Computed density and electronic permittivity of crystals of space group R3m

Here you find 15 crystals of space group R3m. For each of them, the density and electronic permittivity were calculated with PBE in VASP, and the table shows the results.

\begin{tabular}{lrr}
\hline
crystal & density (g/cm³) & electronic relative permittivity \\
\hline
PbTiO3 & 7.78 & 7.182 \\
SnPbO2 & 7.75 & 10.107 \\
CaBi2O4 & 6.97 & 5.674 \\
MgHfTiPbO6 & 6.89 & 5.580 \\
KTaO3 & 6.80 & 5.394 \\
HfZnP2 & 5.52 & 11.926 \\
CaSnO2 & 4.52 & 6.159 \\
ScAgPBr & 4.51 & 8.702 \\
KNbO3 & 4.46 & 5.125 \\
AlAsO3 & 4.29 & 3.949 \\
MgZnO2 & 4.11 & 3.829 \\
BaCaSO & 4.09 & 4.763 \\
LiCuHBr & 3.66 & 4.266 \\
Al2O3 & 3.64 & 3.282 \\
MgSe & 3.19 & 4.644 \\
\hline
\end{tabular}

Of all crystals in the table, HfZnP2 has the highest electronic permittivity (11.926), and Al2O3 has the lowest electronic permittivity (3.282). If you compare the density and the electronic permittivity column, you will see that a higher density mostly goes with a higher electronic permittivity. Not every pair fits. Take MgHfTiPbO6 (density 6.89 g/cm³, electronic permittivity 5.580) and ScAgPBr (density 4.51 g/cm³, electronic permittivity 8.702): MgHfTiPbO6 has the higher density, yet its electronic permittivity is lower. These calculations cannot decide whether each crystal can be made in practice, and a few of them exist only on paper.